The table lists shear modulus and density for 11 crystals of space group Cm, all calculated at the MACE-MPA-0+D3(BJ) level with MACE 0.3.16.

| crystal | shear modulus (GPa) | density (g/cm³) |
|---|---|---|
| ZrTiPb2O6 | 33 | 7.71 |
| Bi4I3Br | 7 | 6.89 |
| Bi2Sb2Te3S3 | 16 | 6.57 |
| AlIn7N8 | 56 | 6.53 |
| GeSnSb4Te8 | 16 | 6.51 |
| Cd4TeSe2S | 12 | 5.41 |
| In6SbAs2P3 | 23 | 5.20 |
| ScAlGaInO6 | 39 | 4.95 |
| Al2In3As5 | 25 | 4.93 |
| AlInSe2 | 15 | 4.51 |
| Y2SiGeO7 | 50 | 4.29 |

The density ranges from 4.29 g/cm³ for Y2SiGeO7 to 7.71 g/cm³ for ZrTiPb2O6. Plotted against each other, density and shear modulus show no clear pattern for these crystals. Averaged over the 5 crystals that contain indium, the density is 5.22 g/cm³, against 6.23 g/cm³ for the rest. For Bi2Sb2Te3S3 the density is 6.57 g/cm³ and for AlIn7N8 it is 6.53 g/cm³, nearly equal. The shear modulus, however, is 16 GPa for Bi2Sb2Te3S3 and 56 GPa for AlIn7N8.